Calculated data: minimum direct gaps of 8 crystals of space group Cm. Method: PBE0@PBE. Program: GPAW. The calculations use structures relaxed beforehand with PBE. The mean atomic mass is not a calculated result. It follows from the formula.

| crystal | mean atomic mass (u) | minimum direct gap (eV) |
|---|---|---|
| AlB7N8 | 13.42 | 5.984 |
| MgZn2O3 | 33.84 | 3.876 |
| Si13Ge3 | 36.44 | 1.787 |
| AlGaInN3 | 42.26 | 2.899 |
| AlGaInP3 | 50.74 | 2.917 |
| HfSi5Ge6 | 62.89 | 1.604 |
| AlGaInAs3 | 72.72 | 1.617 |
| MgCd2HgTe4 | 120.01 | 1.933 |

The largest minimum direct gap is that of AlB7N8, at 5.984 eV. The smallest minimum direct gap is that of HfSi5Ge6, at 1.604 eV. There is a tendency here. Crystals with a larger minimum direct gap usually have a lower mean atomic mass.

Compare AlGaInP3 with Si13Ge3. AlGaInP3 has the larger minimum direct gap (2.917 eV against 1.787 eV), but its mean atomic mass is higher (50.74 u against 36.44 u). A further case runs against the trend. MgCd2HgTe4 has a larger minimum direct gap than HfSi5Ge6 (1.933 eV and 1.604 eV). Even so, the mean atomic mass of MgCd2HgTe4 is higher than that of HfSi5Ge6 (120.01 u and 62.89 u). The series AlGaInN3 2.899 eV, AlGaInP3 2.917 eV, AlGaInAs3 1.617 eV replaces one element by the next one down its group. The minimum direct gap goes up at some steps and down at others.

Some of these crystals exist only on paper. Calculations of this kind cannot tell which ones can be made.